Screening of films that contain oxygen by ionisation energy, minimum direct gap and electron affinity

Here are 7 films that contain oxygen with their ionisation energy, minimum direct gap and electron affinity. Every value was computed with PBE+D3(BJ), and the runs were done in CP2K. Before these calculations, all structures had been relaxed with PBEsol.

| crystal | crystal structure | film | ionisation energy (eV) | minimum direct gap (eV) | electron affinity (eV) |
|---|---|---|---|---|---|
| SiGeO4(001) | P2_1 | 7.0 Å | 8.018 | 2.95 | 5.1 |
| LuGaO3(001) | C2/m | 11.9 Å | 6.466 | 1.68 | 4.8 |
| Ag2O(111) | Pn-3m | 5.4 Å | 5.381 | 0.71 | 4.7 |
| GaInO3(0001) | R-3 | 9.4 Å | 6.471 | 1.94 | 4.5 |
| Bi2SeO2(101) | I4/mmm | 7.4 Å | 4.746 | 1.78 | 3.0 |
| KSbO2(001) | C2/c | 6.9 Å | 4.417 | 1.95 | 2.5 |
| La2SeO2(11-20) | P-3m1 | 8.1 Å | 3.998 | 2.33 | 1.8 |

Sorting by minimum direct gap leaves the electron affinity without a clear pattern. Among these crystals, SiGeO4(001) has the largest minimum direct gap, at 2.95 eV, while Ag2O(111) has the smallest minimum direct gap, at 0.71 eV.